Summary of ionisation energy and band gap for films that contain oxygen

The table below gives the calculated ionisation energy and band gap of 15 films that contain oxygen, obtained with PW91 in GPAW 26.7.0. All structures were relaxed with PBE before these calculations.

| crystal | crystal structure | film | ionisation energy (eV) | band gap (eV) |
|---|---|---|---|---|
| MgCu2O3(100) | Pmmn | 8.1 Å | 4.60 | 0.2 |
| SrHfCO(11-20) | R3m | 6.9 Å | 2.84 | 0.8 |
| ZnO(110) | zinc blende | 11.5 Å | 6.07 | 1.1 |
| Ta2O5(100) | Cmmm | 9.7 Å | 6.22 | 2.0 |
| NaLuO2(001) | I4_1/amd | 7.5 Å | 4.31 | 2.7 |
| ZrO2(100) | P4_2/nmc | 9.1 Å | 5.14 | 2.9 |
| Ga2O3(0001) | R-3c | 6.8 Å | 7.18 | 2.9 |
| HfO2(100) | P4_2/nmc | 9.0 Å | 5.08 | 3.1 |
| Li2O(110) | antifluorite | 11.5 Å | 4.88 | 3.4 |
| MgO(001) | rock salt | 8.5 Å | 5.29 | 3.5 |
| MgBe3O4(010) | Cm | 4.3 Å | 5.73 | 3.5 |
| MgHf2O5(010) | Cmcm | 10.4 Å | 7.27 | 3.6 |
| ScPO4(110) | I4_1/amd | 4.7 Å | 7.89 | 4.0 |
| SiO2(001) | P4_12_12 | 12.4 Å | 7.89 | 4.1 |
| BaWO4(001) | I4_1/a | 12.9 Å | 6.99 | 4.5 |

In most cases a crystal with a higher ionisation energy also has a larger band gap. Not every pair fits. ZnO(110) has an ionisation energy of 6.07 eV and Li2O(110) one of 4.88 eV, yet the band gap of ZnO(110) (1.1 eV) is smaller than that of Li2O(110) (3.4 eV).